Using PBEsol as implemented in GPAW, the surface energy and mean nearest-neighbour distance were computed for 18 films with (11-20) faces. The table summarizes these values.

\begin{tabular}{lrrrr}
\hline
crystal & crystal structure & film & surface energy (J/m²) & mean nearest-neighbour distance (Å) \\
\hline
GaAlSb2(11-20) & R3m & 4.3 Å & 0.5 & 2.609 \\
ZrTaC2(11-20) & R-3m & 4.8 Å & 3.7 & 2.178 \\
KLiNb2Se4(11-20) & P-3m1 & 3.5 Å & 0.9 & 2.616 \\
Cu2Ag(11-20) & P-3m1 & 5.4 Å & 1.4 & 2.481 \\
Si2Ge2SnC(11-20) & P3m1 & 5.7 Å & 1.1 & 2.190 \\
TiWC(11-20) & P3m1 & 4.5 Å & 3.5 & 2.034 \\
CdZnS2(11-20) & R3m & 7.9 Å & 0.4 & 2.327 \\
SrSi2(11-20) & CdI2 type & 5.9 Å & 0.8 & 2.698 \\
ZnCuTeS(11-20) & R3m & 3.8 Å & 0.4 & 2.244 \\
VAl(11-20) & WC type & 5.5 Å & 2.1 & 2.512 \\
MoSiC2(11-20) & P6\_3mc & 7.7 Å & 2.1 & 1.888 \\
TaN(11-20) & WC type & 7.3 Å & 3.5 & 2.135 \\
WMoC(11-20) & P3m1 & 4.6 Å & 3.5 & 2.049 \\
Pb2SeS(11-20) & R-3m & 4.3 Å & 0.3 & 2.723 \\
MgZnO2(11-20) & R-3m & 7.5 Å & 1.9 & 2.037 \\
NiCu(11-20) & R-3m & 7.4 Å & 2.4 & 2.402 \\
SnPbSeS(11-20) & P3m1 & 8.1 Å & 0.3 & 2.711 \\
Li2AlAuAs2(11-20) & R3m & 6.4 Å & 0.5 & 2.496 \\
\hline
\end{tabular}

The crystals WMoC(11-20) and MgZnO2(11-20) have nearly the same mean nearest-neighbour distance (2.049 Å and 2.037 Å), but clearly different values of surface energy (3.5 J/m² and 1.9 J/m²). Crystals with a larger mean nearest-neighbour distance tend to have a lower surface energy, although the relation is not strict. The comparison of ZrTaC2(11-20) with MoSiC2(11-20) runs against this pattern. Although ZrTaC2(11-20) has a larger mean nearest-neighbour distance (2.178 Å versus 1.888 Å), its surface energy of 3.7 J/m² is higher than that of MoSiC2(11-20) (2.1 J/m²). VAl(11-20) and ZnCuTeS(11-20) also do not follow the tendency. Of the two, VAl(11-20) has the larger mean nearest-neighbour distance, 2.512 Å against 2.244 Å. Its surface energy, however, is higher, at 2.1 J/m² against 0.4 J/m² for ZnCuTeS(11-20). If the table is divided into the 4 crystals that contain sulfur and the others, the mean surface energy of the two groups is 0.3 J/m² and 2.0 J/m² respectively.